Calculated values of defect formation energy, maximum shift of a host atom and outward shift of the neighbours for point defects in crystals that contain chlorine

This table holds calculated values, not measured ones: the defect formation energy, maximum shift of a host atom and outward shift of the neighbours of 13 point defects in crystals that contain chlorine, obtained with SevenNet-l3i5 in SevenNet.

```
crystal      crystal structure                                                                  defect  defect formation energy (eV)  max. shift of a host atom (Å)  mean outward shift of neighbours (Å)
Na2Ti3Cl8                  R3m                              Na vacancy (site 1 of 2), cell of 25 atoms                           1.0                            0.1                                  0.01
Na6BrCl5                  C2/m                       Br-on-Cl antisite (site 1 of 3), cell of 36 atoms                           0.4                            0.1                                  0.07
CsK3Cl4                  Pm-3m                                      K-on-Cs antisite, cell of 32 atoms                          -0.3                            0.1                                 -0.15
LaBi2ClO4               P4/mmm                                     La-on-Bi antisite, cell of 32 atoms                          -5.6                            0.2                                  0.06
Li4BrCl3                  R-3m                             Li vacancy (next to 6 Cl), cell of 31 atoms                           3.5                            0.2                                  0.08
CaClF                 P6_3/mmc                                             F vacancy, cell of 23 atoms                           5.7                            0.2                                  0.11
K2NaCl3                  P-3m1  Na vacancy, −1.2% biaxial strain in the (0001) plane, cell of 23 atoms                           3.8                            0.2                                  0.18
CsCl                 CsCl type                                            Cs vacancy, cell of 31 atoms                          -0.7                            0.2                                  0.11
Li5BrCl4                  Immm                              Li vacancy (site 3 of 3), cell of 29 atoms                           3.7                            0.2                                  0.09
AlCl3                     R-3c                                            Cl vacancy, cell of 31 atoms                           1.9                            0.3                                  0.26
Cs4TiGeCl12               R-3m                             Cl vacancy (next to 1 Ti), cell of 35 atoms                           1.5                            0.3                                  0.34
LaTeCl                    Pnma                                            La vacancy, cell of 23 atoms                           5.3                            0.3                                  0.12
Cs2Tl2Cl3F3                R3m                              Tl vacancy (site 2 of 2), cell of 29 atoms                           2.7                            0.8                                  0.70
```

A larger outward shift of the neighbours usually goes with a larger maximum shift of a host atom here. The Br-on-Cl antisite in Na6BrCl5 and the La-on-Bi antisite in LaBi2ClO4 go against this: with 0.07 Å against 0.06 Å, the Br-on-Cl antisite in Na6BrCl5 has the larger outward shift of the neighbours, while its maximum shift of a host atom (0.1 Å) is smaller than that of the La-on-Bi antisite in LaBi2ClO4 (0.2 Å). The largest outward shift of the neighbours in the table belongs to the Tl vacancy in Cs2Tl2Cl3F3, at 0.70 Å, and the smallest to the K-on-Cs antisite in CsK3Cl4, at -0.15 Å.

The defects are neutral, and their energies are for atoms exchanged with the pure elements.